**Change in volume per atom, distance to the site's neighbours and density of states near the Fermi level of point defects in crystals that contain antimony**

The table below lists the change in volume per atom, distance to the site's neighbours and density of states near the Fermi level of 13 point defects in crystals that contain antimony, all calculated with PBE in VASP.

| crystal | crystal structure | defect | change in volume (%) | mean distance to neighbours (Å) | DOS within 0.4 eV of the Fermi level (states/eV per atom) |
|---|---|---|---|---|---|
| Ni3Sn2Sb2 | C2/m | 25% Si, −1% biaxial strain in the (001) plane | −2.738 | 2.46 | 0.411 |
| AlInSbN | R3m | Ge-doped, cell of 28 atoms | −2.261 | 2.52 | 0.243 |
| Ga2SbP | P3m1 | Si-doped, cell of 36 atoms | −2.040 | 2.40 | 0.097 |
| AlB4Sb5 | R3m | S-doped, cell of 30 atoms | −1.327 | 2.28 | 0.161 |
| InB3Sb2P2 | Pm | 25% Se | −0.862 | 2.03 | 0.247 |
| Ga2InSb2P | P3m1 | Sn-doped, cell of 24 atoms | −0.481 | 2.67 | 0.163 |
| AuSb2 | Pa-3 | 12.5% Zn | −0.420 | 2.80 | 0.416 |
| Zr10Al3Sb3 | P-62m | Ge-doped, cell of 32 atoms | −0.398 | 3.04 | 0.662 |
| Ga2SbAs | R3m | 25% Sn | −0.134 | 2.62 | 0.158 |
| LaAgPbSb | P4/nmm | Au-doped, cell of 32 atoms | −0.134 | 3.24 | 0.575 |
| ZnGeSb2 | P-4m2 | Hg-doped, cell of 32 atoms | 0.742 | 3.07 | 0.421 |
| Ag3Sb | Pmm2 | 4.17% Cd | 0.813 | 3.09 | 0.307 |
| In2SbP | R3m | 14.3% S | 1.270 | 2.76 | 0.121 |

Of all the crystals listed, In2SbP with 14.3% S has the largest change in volume per atom (1.270 %) and Ni3Sn2Sb2 with 25% Si the smallest (−2.738 %). The change in volume per atom and the distance to the site's neighbours tend to move together. A larger change in volume per atom usually comes with a larger distance to the site's neighbours, but not in every case. One exception is In2SbP with 14.3% S compared with Au-doped LaAgPbSb. Although the change in volume per atom of In2SbP with 14.3% S is larger, at 1.270 % against −0.134 %, its distance to the site's neighbours of 2.76 Å is smaller than the 3.24 Å of Au-doped LaAgPbSb.